Crystals that contain zinc and their volume per atom, effective electron mass and band gap

Here we compare 9 crystals that contain zinc. For each, the table gives the volume per atom, effective electron mass and band gap. These were calculated with r2SCAN, using VASP.

| crystal | volume per atom (Å³) | electron mass (mₑ) | band gap (eV) |
|---|---|---|---|
| MgZn2HgTe4 (P-4m2) | 31.5 | 0.105 | 1.21 |
| Zn4Te3Se (I-42m) | 27.0 | 0.117 | 1.70 |
| Zn4Sn4SbP7 (P1) | 23.6 | 0.091 | 0.72 |
| Zn5TeSeS3 (Imm2) | 21.8 | 0.162 | 1.63 |
| MgZnS2 (Cm) | 21.1 | 0.243 | 3.44 |
| MgZn7Se2S6 (P3m1) | 20.7 | 0.187 | 2.16 |
| MgZnSe2 (R-3m) | 19.6 | 0.235 | 0.85 |
| MgSc4ZnO8 (F-43m) | 12.0 | 0.610 | 4.18 |
| HfZnN2 (R-3m) | 11.1 | 0.562 | 1.98 |

A larger volume per atom usually means a smaller effective electron mass in this table. The link is a tendency, not an exact one. One exception is MgZn2HgTe4 against Zn4Sn4SbP7. MgZn2HgTe4 has the larger volume per atom (31.5 Å³ against 23.6 Å³). Yet its effective electron mass is larger: 0.105 mₑ against 0.091 mₑ. Split the table into two groups. The 3 crystals that contain tellurium average 0.128 mₑ in effective electron mass. The rest average 0.321 mₑ.